### Crystals that contain oxygen, calculated density and Young's modulus

Calculations with SevenNet-0 in SevenNet 0.13.0 were performed for 17 crystals that contain oxygen, and the resulting density and Young's modulus are collected in the table below.

| crystal | density (g/cm³) | Young's modulus (GPa) |
|---|---|---|
| CaNb2O6 (Fm-3m) | 4.199 | 236.2 |
| ZrTi2NbO8 (P-1) | 4.788 | 204.2 |
| Lu2YAlO6 (R-3) | 7.378 | 181.5 |
| TaSbO5 (Amm2) | 6.414 | 180.0 |
| La2ScAlO6 (C2/m) | 6.006 | 173.3 |
| PtIrO4 (P-42_1m) | 11.145 | 156.5 |
| ScAlGa4In2O12 (P1) | 5.364 | 152.5 |
| ScIn3O6 (R-3) | 6.210 | 150.8 |
| Sc2FeBiO6 (R3) | 5.906 | 145.8 |
| GaInBi2O6 (P-6m2) | 7.832 | 104.6 |
| SiCO4 (P2_1) | 2.598 | 101.6 |
| Ba4CaO5 (I4/mmm) | 5.375 | 77.5 |
| CaHgSO (P6_3mc) | 5.838 | 74.0 |
| AlIn3C2O2 (P3m1) | 5.622 | 49.6 |
| Ba6SnPbO2 (Fm-3m) | 5.775 | 42.2 |
| Pb6Se5O (C2/m) | 7.988 | 34.6 |
| In3Ag5O4 (C2/m) | 6.700 | 24.5 |

The Young's modulus ranges from 24.5 GPa for In3Ag5O4 to 236.2 GPa for CaNb2O6. No consistent connection is found between the density and the Young's modulus of the crystals listed.